The table lists the density, formation energy and mean nearest-neighbour distance of 18 crystals that contain zirconium. All values were calculated with PBEsol in VASP.

| crystal | structure | density (g/cm³) | formation energy (eV/atom) | mean nearest-neighbour distance (Å) |
|---|---|---|---|---|
| Zr6Al2Co | P-62m | 6.240 | −0.358 | 2.752 |
| KZr2FeO6 | P4/mmm | 4.612 | −2.226 | 2.186 |
| ZrHfTi2Si8 | Cm | 5.431 | −0.683 | 2.521 |
| ZrHf3Si4Se4 | I4mm | 8.199 | −1.106 | 2.653 |
| ZrHf3O8 | P2_1 | 9.166 | −3.649 | 2.085 |
| Zr2Au | I4/mmm | 10.245 | −0.438 | 2.954 |
| ZrTiSi3Ge | C2 | 5.294 | −0.601 | 2.608 |
| ZrRuP | P-62m | 8.281 | −1.198 | 2.528 |
| ZrTa2Mo3C6 | P2/m | 10.390 | −0.342 | 2.176 |
| ZrGeO4 | P2_1/m | 5.542 | −2.565 | 1.842 |
| ZrHfRe2W2 | Imm2 | 15.966 | −0.270 | 2.788 |
| Mg2ZrHf2TiO10 | Cm | 5.754 | −3.313 | 1.974 |
| La3Zr3In2C2 | P-4m2 | 6.975 | −0.335 | 2.555 |
| BaSr2CaZr4O12 | Imm2 | 5.290 | −3.356 | 2.144 |
| ZrFe2Sn | Heusler | 9.149 | −0.317 | 2.666 |
| Zr3Hf4N7 | R-3m | 11.167 | −1.982 | 2.242 |
| Zr5C2N3 | C2/m | 7.112 | −1.599 | 2.288 |
| ZrTiZn2O6 | C2/m | 4.900 | −2.519 | 1.937 |

On the whole, the mean nearest-neighbour distance and the formation energy rise together, though not in every case. ZrHf3Si4Se4 and ZrTa2Mo3C6 are an exception. ZrHf3Si4Se4 has a larger mean nearest-neighbour distance than ZrTa2Mo3C6 (2.653 Å and 2.176 Å), but a lower formation energy (−1.106 eV/atom and −0.342 eV/atom).

The range of mean nearest-neighbour distance runs from 1.842 Å for ZrGeO4 up to 2.954 Å for Zr2Au. Compare KZr2FeO6 and ZrTa2Mo3C6. Their mean nearest-neighbour distance is nearly equal, 2.186 Å and 2.176 Å, while their formation energy clearly differs, −2.226 eV/atom and −0.342 eV/atom.